For 11 crystals that contain oxygen, the effective hole mass and minimum direct gap were computed with optB86b-vdW using VASP, and the results are given in the table. The crystal structures were relaxed beforehand with PBEsol. Unlike the other columns, the mean atomic mass is derived from the formula rather than from the calculations.

```json
[
  {"crystal": "LaYAl2O6 (I-42m)", "hole mass (mₑ)": 1.09, "minimum direct gap (eV)": 3.710, "mean atomic mass (u)": 38},
  {"crystal": "Mg5Zn2O7 (C2/m)", "hole mass (mₑ)": 1.59, "minimum direct gap (eV)": 3.491, "mean atomic mass (u)": 26},
  {"crystal": "LaScAl2O6 (I-42m)", "hole mass (mₑ)": 1.05, "minimum direct gap (eV)": 3.116, "mean atomic mass (u)": 33},
  {"crystal": "Ge2N2O (Cc)", "hole mass (mₑ)": 1.88, "minimum direct gap (eV)": 2.682, "mean atomic mass (u)": 38},
  {"crystal": "ZrTiPb2O6 (I4/m)", "hole mass (mₑ)": 0.67, "minimum direct gap (eV)": 2.265, "mean atomic mass (u)": 65},
  {"crystal": "ScNbO4 (P-4m2)", "hole mass (mₑ)": 1.28, "minimum direct gap (eV)": 2.134, "mean atomic mass (u)": 34},
  {"crystal": "LaYScBiO6 (Pm)", "hole mass (mₑ)": 2.39, "minimum direct gap (eV)": 2.082, "mean atomic mass (u)": 58},
  {"crystal": "LaScAlBiO6 (Pm)", "hole mass (mₑ)": 2.46, "minimum direct gap (eV)": 2.078, "mean atomic mass (u)": 52},
  {"crystal": "LaNbO4 (P-4m2)", "hole mass (mₑ)": 6.88, "minimum direct gap (eV)": 2.038, "mean atomic mass (u)": 49},
  {"crystal": "TaNbAg2O6 (R3)", "hole mass (mₑ)": 1.78, "minimum direct gap (eV)": 1.761, "mean atomic mass (u)": 59},
  {"crystal": "Zn2GeO3 (P3m1)", "hole mass (mₑ)": 2.42, "minimum direct gap (eV)": 0.860, "mean atomic mass (u)": 42}
]
```

Across the table, the minimum direct gap is usually smaller where the effective hole mass is larger. Compared with ZrTiPb2O6, Mg5Zn2O7 has a larger effective hole mass (1.59 mₑ versus 0.67 mₑ) but a larger minimum direct gap (3.491 eV versus 2.265 eV), contrary to the general pattern. In the case of Ge2N2O and ScNbO4, too, the expected relation does not hold. The effective hole mass of Ge2N2O is larger (1.88 mₑ versus 1.28 mₑ for ScNbO4), but the minimum direct gap of Ge2N2O is larger (2.682 eV versus 2.134 eV). The minimum direct gap of LaYScBiO6 is 2.082 eV, that of Zn2GeO3 is 0.860 eV, even though their effective hole mass is nearly identical (2.39 mₑ and 2.42 mₑ). Among these crystals, LaYAl2O6 shows the largest minimum direct gap (3.710 eV), while Zn2GeO3 shows the smallest (0.860 eV).